### Minimum direct gap, density and minimum optical phonon frequency of crystals of three elements

The minimum direct gap, density and minimum optical phonon frequency reported here for 10 crystals of three elements are calculated values. I obtained them with WC, as implemented in GPAW, and list them in the table. Unlike the other columns, the mean atomic mass is not a result of the calculations but is fixed by the formula.

| crystal | structure | minimum direct gap (eV) | density (g/cm³) | min. optical phonon at Γ (cm⁻¹) | mean atomic mass (u) |
|---|---|---|---|---|---|
| KInSe2 | P-4m2 | 0.96 | 3.8 | 35.30 | 77.97 |
| CaGa2P2 | P6_3/mmc | 0.78 | 3.8 | 55.30 | 48.29 |
| Sr4SeS3 | Pm-3m | 2.26 | 4.0 | 75.13 | 65.70 |
| Ga3AsP2 | P3m1 | 1.06 | 4.5 | 59.61 | 57.67 |
| LiInSe2 | P-4m2 | 1.16 | 4.5 | 56.93 | 69.93 |
| ZrSiC2 | R3m | 0.98 | 4.5 | 129.89 | 35.83 |
| Sr2SiO4 | I4/mmm | 4.61 | 5.3 | 145.37 | 38.19 |
| LaAlO3 | cubic perovskite | 3.54 | 6.6 | 150.31 | 42.78 |
| BaSnO3 | cubic perovskite | 1.34 | 7.2 | 127.38 | 60.81 |
| HfNiGe | half-Heusler | 1.22 | 10.5 | 198.31 | 103.27 |

The density and the minimum optical phonon frequency broadly go together in this table. A higher density usually comes with a higher minimum optical phonon frequency. An exception is LiInSe2: its density of 4.5 g/cm³ is higher than that of Sr4SeS3 (4.0 g/cm³), but its minimum optical phonon frequency is lower, 56.93 cm⁻¹ compared with 75.13 cm⁻¹. A further exception is found for BaSnO3 and Sr2SiO4: BaSnO3 has the higher density (7.2 g/cm³ against 5.3 g/cm³), yet its minimum optical phonon frequency of 127.38 cm⁻¹ is lower than the 145.37 cm⁻¹ of Sr2SiO4. The calculated minimum optical phonon frequency is lowest for KInSe2, with 35.30 cm⁻¹, and highest for HfNiGe, with 198.31 cm⁻¹.